### Calculated mean nearest-neighbour distance, band gap and formation energy of crystals that contain sulfur

We calculate the mean nearest-neighbour distance, band gap and formation energy of 16 crystals that contain sulfur with r2SCAN+D3(BJ), using VASP, and collect the results in the table below.

| crystal | mean nearest-neighbour distance (Å) | band gap (eV) | formation energy (eV/atom) |
|---|---|---|---|
| Bi4Te3SeS2 (Cm) | 2.9586 | 0.5 | −0.38 |
| Bi6Te3Se4S2 (P-1) | 2.8705 | 1.2 | −0.35 |
| ZrTe2S (P2_1/m) | 2.7128 | 0.0 | −1.02 |
| InBiTeS2 (Pm) | 2.7104 | 0.9 | −0.48 |
| Ge2Sn2TeSe4S3 (P3m1) | 2.5970 | 0.0 | −0.26 |
| ZrSnS4 (P3m1) | 2.5656 | 1.3 | −1.22 |
| WTeS (P6_3mc) | 2.5216 | 0.7 | −0.47 |
| ZrTeS2 (Pm) | 2.5182 | 0.0 | −1.20 |
| AsS (P-3m1) | 2.5136 | 0.2 | −0.10 |
| W3Se5S (Cm) | 2.4739 | 1.1 | −0.67 |
| Hf2PtS6 (C2/m) | 2.4661 | 1.4 | −1.38 |
| SnSeS (Pc) | 2.4593 | 1.8 | −0.41 |
| HfPtS4 (P-3m1) | 2.4589 | 1.0 | −1.20 |
| Zn2In2S5 (R3m) | 2.3790 | 0.4 | −0.83 |
| YTaS6 (Pm) | 2.3209 | 0.0 | −1.24 |
| P8Se11S (P1) | 2.2585 | 2.0 | −0.08 |

This set of crystals shows no clear link between mean nearest-neighbour distance and band gap. ZrTe2S (2.7128 Å) and InBiTeS2 (2.7104 Å) hardly differ in mean nearest-neighbour distance. Their band gap values, 0.0 eV and 0.9 eV, differ clearly. Of all entries, Bi4Te3SeS2 shows the largest mean nearest-neighbour distance (2.9586 Å) and P8Se11S the smallest (2.2585 Å).